For 10 crystals of space group C2/m that contain oxygen, the Debye temperature, effective hole mass, bulk modulus and maximum zone-centre phonon frequency without LO shift were calculated with PBEsol, using VASP, and are given in the following table.

```
crystal     elastic Debye temperature (K)  hole mass (mₑ)  bulk modulus (GPa)  max. phonon at Γ, no LO shift (cm⁻¹)
Ga2Si2O7                            565.8            1.54               185.2                                  1197
Y2Si2O7                             545.4            2.51               144.8                                  1067
HfSi2GeO8                           746.3            1.47               259.9                                   862
Al2Ga2SiO8                          727.9            3.30               182.0                                   862
HfTiSn2O8                           547.7            1.69               206.8                                   762
Sr2TaBiO6                           360.2            0.49               136.8                                   755
Lu2ScAlO6                           453.8            1.20               183.1                                   724
Sr2Sb2S3O2                          283.0            0.53                49.5                                   633
Na2AlCoO4                           743.4            4.77               146.0                                   610
Cs2CuAuO2                           115.8            0.55                19.9                                   605
```

The largest effective hole mass in the table belongs to Na2AlCoO4, with 4.77 mₑ, and the smallest to Sr2TaBiO6, with 0.49 mₑ. The Debye temperature and the effective hole mass tend to rise together across the table. The tendency does not hold for HfSi2GeO8 and Y2Si2O7. With a Debye temperature of 746.3 K, HfSi2GeO8 exceeds Y2Si2O7 (545.4 K), but the effective hole mass of HfSi2GeO8, 1.47 mₑ, is smaller than that of Y2Si2O7, 2.51 mₑ.